The table lists the calculated effective electron mass, formation energy and volume per atom of 9 crystals that contain sulfur. All values were obtained with rev-vdW-DF2 in Quantum ESPRESSO.

| crystal | structure | electron mass (mₑ) | formation energy (eV/atom) | volume per atom (Å³) |
|---|---|---|---|---|
| ZrHf2S6 | P-3m1 | 0.6 | −1.72 | 22.259 |
| ZrS2 | CdI2 type | 0.6 | −1.72 | 22.483 |
| ZrPtS4 | P-3m1 | 0.5 | −1.10 | 20.509 |
| NbReW2S8 | Pmm2 | 0.7 | −1.00 | 18.134 |
| Mg2In2Te2S3 | P-3m1 | 0.3 | −0.87 | 26.361 |
| SnS | Pnma | 0.2 | −0.60 | 24.638 |
| Ga4Se3S | P3m1 | 0.1 | −0.59 | 24.197 |
| In2SeS | R3m | 0.1 | −0.56 | 28.218 |
| In2SeS | P-6m2 | 0.1 | −0.54 | 28.391 |

Where the effective electron mass is larger, the formation energy is mostly lower. This trend is not followed by NbReW2S8 and ZrHf2S6. For NbReW2S8, the effective electron mass is 0.7 mₑ and the formation energy is −1.00 eV/atom, while for ZrHf2S6 they are 0.6 mₑ and −1.72 eV/atom. Thus the effective electron mass of NbReW2S8 is larger, but its formation energy is higher. A mean formation energy of −1.51 eV/atom is obtained for the 3 crystals that contain zirconium, compared with −0.69 eV/atom for the rest.